# Calculated formation energy and mean nearest-neighbour distance of crystals of space group Fm-3m

The table lists the formation energy and mean nearest-neighbour distance of 9 crystals of space group Fm-3m, calculated with TPSS in VASP 6.6.1. The mean atomic mass column is derived from the formula, not from the calculations.

| crystal | mean atomic mass (u) | formation energy (eV/atom) | mean nearest-neighbour distance (Å) |
|---|---|---|---|
| KIn3 | 96 | 0.01 | 3.34 |
| Au3Sn | 177 | -0.06 | 2.92 |
| Cs2CdHgCl6 | 79 | -1.35 | 2.88 |
| Au3W | 194 | 0.54 | 2.80 |
| Ba2TaBiO6 | 76 | -2.59 | 2.24 |
| Ba2TaSbO6 | 67 | -2.58 | 2.23 |
| Sr2ZrTiO6 | 41 | -3.28 | 2.15 |
| ScTaGe2O6 | 47 | -2.03 | 2.15 |
| Sr2HfTiO6 | 50 | -3.32 | 2.15 |

Most crystals with a higher mean atomic mass also show a higher formation energy. An exception appears when Ba2TaBiO6 is compared with ScTaGe2O6. With a mean atomic mass of 76 u against 47 u, Ba2TaBiO6 has the higher mean atomic mass, while its formation energy (-2.59 eV/atom) is lower than that of ScTaGe2O6 (-2.03 eV/atom).